Calculated effective hole mass and band gap of crystals that contain gallium

The effective hole mass and band gap given here for 17 crystals that contain gallium were obtained by calculation, with MS2 as the method and GPAW 26.7.0 as the code. The geometries entering the workflow had already been relaxed using PBE, not the method of the property calculations. The mean atomic mass listed here is derived from the formula, not computed by the workflow.

| crystal | structure | mean atomic mass (u) | hole mass (mₑ) | band gap (eV) |
|---|---|---|---|---|
| GaCuAsCl | I2_12_12_1 | 60.9 | 0.91 | 0.355 |
| GaIn3S6 | R3 | 60.7 | 0.71 | 0.660 |
| Ga4In4As3P5 | Cm | 69.9 | 0.13 | 0.703 |
| GaAlSb2 | Pmc2_1 | 85.1 | 0.15 | 0.729 |
| Ga8As7P | Pm | 69.6 | 0.11 | 0.763 |
| AlGa2BAs4 | Pm | 59.6 | 0.17 | 0.829 |
| Ga2Ge2O7 | Fd-3m | 36.1 | 1.53 | 0.845 |
| AlGaAg2Te4 | I-4 | 102.9 | 0.22 | 0.873 |
| Ga4As3P | Amm2 | 66.8 | 0.13 | 0.913 |
| Al3Ga2SbP4 | Cm | 46.6 | 0.36 | 1.036 |
| AlGa6As5P2 | Cm | 63.0 | 0.17 | 1.218 |
| GaAlAs2 | P3m1 | 61.6 | 0.19 | 1.232 |
| AlGa5As3P3 | Pm | 57.8 | 0.21 | 1.459 |
| AlGaInP3 | Imm2 | 50.7 | 0.27 | 1.855 |
| AlGa3P4 | Cm | 45.0 | 0.32 | 1.879 |
| ScAl2GaN4 | Cm | 28.1 | 1.91 | 3.078 |
| LiGaS2 | I-42d | 35.2 | 0.61 | 3.340 |

Looking at the effective hole mass column, ScAl2GaN4 stands at the top with 1.91 mₑ, whereas Ga8As7P, at 0.11 mₑ, has the smallest effective hole mass of the table. For most pairs of crystals in the table, the one whose mean atomic mass is higher has the smaller effective hole mass. A counterexample appears with GaCuAsCl and AlGaInP3: with 60.9 u against 50.7 u, GaCuAsCl has the higher mean atomic mass, and still its effective hole mass is larger, at 0.91 mₑ compared with 0.27 mₑ. Averaged over the 8 crystals that contain phosphorus, the effective hole mass is 0.21 mₑ. For the rest of the table the mean is 0.71 mₑ.